**Calculated Poisson's ratio, volume per atom and Debye temperature of crystals that contain cobalt**

This table holds 17 crystals that contain cobalt. Its columns give the Poisson's ratio, volume per atom and Debye temperature. All values came from PET-OMat-S calculations in UPET.

```json
[
  {"crystal": "ZrInCoAu", "structure": "P4mm", "Poisson's ratio": 0.409, "volume per atom (Å³)": 18.29, "elastic Debye temperature (K)": 169},
  {"crystal": "CoAgSn2", "structure": "P-3m1", "Poisson's ratio": 0.346, "volume per atom (Å³)": 20.32, "elastic Debye temperature (K)": 219},
  {"crystal": "TiAlCoMo", "structure": "F-43m", "Poisson's ratio": 0.394, "volume per atom (Å³)": 14.32, "elastic Debye temperature (K)": 320},
  {"crystal": "VCoSn", "structure": "half-Heusler", "Poisson's ratio": 0.351, "volume per atom (Å³)": 16.29, "elastic Debye temperature (K)": 320},
  {"crystal": "Co3Ni3Pd4", "structure": "Cm", "Poisson's ratio": 0.353, "volume per atom (Å³)": 12.78, "elastic Debye temperature (K)": 339},
  {"crystal": "FeCo2Pd2", "structure": "C2/m", "Poisson's ratio": 0.344, "volume per atom (Å³)": 13.05, "elastic Debye temperature (K)": 342},
  {"crystal": "Co2Pt2Si3Ge", "structure": "Pm", "Poisson's ratio": 0.310, "volume per atom (Å³)": 13.85, "elastic Debye temperature (K)": 379},
  {"crystal": "Ti2AlCo", "structure": "P4/mmm", "Poisson's ratio": 0.356, "volume per atom (Å³)": 14.74, "elastic Debye temperature (K)": 381},
  {"crystal": "Al2Co2Cu3", "structure": "R3m", "Poisson's ratio": 0.334, "volume per atom (Å³)": 12.40, "elastic Debye temperature (K)": 387},
  {"crystal": "CoCu", "structure": "Imma", "Poisson's ratio": 0.323, "volume per atom (Å³)": 11.34, "elastic Debye temperature (K)": 410},
  {"crystal": "CoNiSiGe", "structure": "Pm", "Poisson's ratio": 0.314, "volume per atom (Å³)": 12.70, "elastic Debye temperature (K)": 442},
  {"crystal": "MnFe2Co2", "structure": "C2/m", "Poisson's ratio": 0.248, "volume per atom (Å³)": 11.55, "elastic Debye temperature (K)": 467},
  {"crystal": "Mn3Co2Ni7", "structure": "Pmmm", "Poisson's ratio": 0.279, "volume per atom (Å³)": 11.23, "elastic Debye temperature (K)": 469},
  {"crystal": "Mn2Fe2Co", "structure": "I4mm", "Poisson's ratio": 0.264, "volume per atom (Å³)": 11.26, "elastic Debye temperature (K)": 477},
  {"crystal": "MnCo2Ni2", "structure": "R-3m", "Poisson's ratio": 0.202, "volume per atom (Å³)": 10.84, "elastic Debye temperature (K)": 494},
  {"crystal": "TiCo4Mo", "structure": "Pmma", "Poisson's ratio": 0.259, "volume per atom (Å³)": 12.10, "elastic Debye temperature (K)": 510},
  {"crystal": "MnCoB2", "structure": "I-4m2", "Poisson's ratio": 0.280, "volume per atom (Å³)": 8.03, "elastic Debye temperature (K)": 751}
]
```

The Poisson's ratio ranged from 0.202 for MnCo2Ni2 to 0.409 for ZrInCoAu. Debye temperature and Poisson's ratio tended to move in opposite directions. A higher Debye temperature usually came with a lower Poisson's ratio. MnCoB2 went against this. Its Debye temperature was higher than that of MnFe2Co2 (751 K against 467 K). Yet its Poisson's ratio was higher: 0.280 against 0.248. Ti2AlCo was another exception. Its Debye temperature was higher than that of CoAgSn2 (381 K against 219 K). Yet its Poisson's ratio was higher than that of CoAgSn2 (0.356 against 0.346).